### Crystals that contain zinc: longitudinal speed of sound, minimum direct gap and elastic constant C44

We consider 8 crystals that contain zinc. Their longitudinal speed of sound, minimum direct gap and elastic constant C44, given in the table, are results of HISS calculations carried out in the unnamed code.

| crystal | structure | longitudinal speed of sound (km/s) | minimum direct gap (eV) | C44 (GPa) |
|---|---|---|---|---|
| ZnS | wurtzite | 5.638 | 3.992 | 31.58 |
| Zn2AlAuTe4 | I-42m | 3.787 | 2.095 | 33.74 |
| Zn2SeO | P-4m2 | 5.124 | 2.082 | 44.35 |
| HfZn2SiO6 | R3 | 7.381 | 6.560 | 120.60 |
| Zn2AlAgTe4 | I-42m | 3.844 | 2.422 | 30.54 |
| Zn2SiSnO6 | R3 | 8.016 | 5.481 | 112.45 |
| ZnCd3Te4 | P3m1 | 3.433 | 1.951 | 14.65 |
| NaZn2AlTe4 | I-42m | 3.623 | 2.490 | 19.07 |

A general tendency may be observed here: the higher the longitudinal speed of sound, the higher, as a rule, the elastic constant C44. One exception is ZnS. Its longitudinal speed of sound of 5.638 km/s exceeds the 3.787 km/s of Zn2AlAuTe4, while its elastic constant C44, at 31.58 GPa, is lower than that of Zn2AlAuTe4, at 33.74 GPa. Grouping the table, we obtain a mean longitudinal speed of sound of 3.672 km/s for the 4 crystals that contain tellurium and of 6.540 km/s for all others.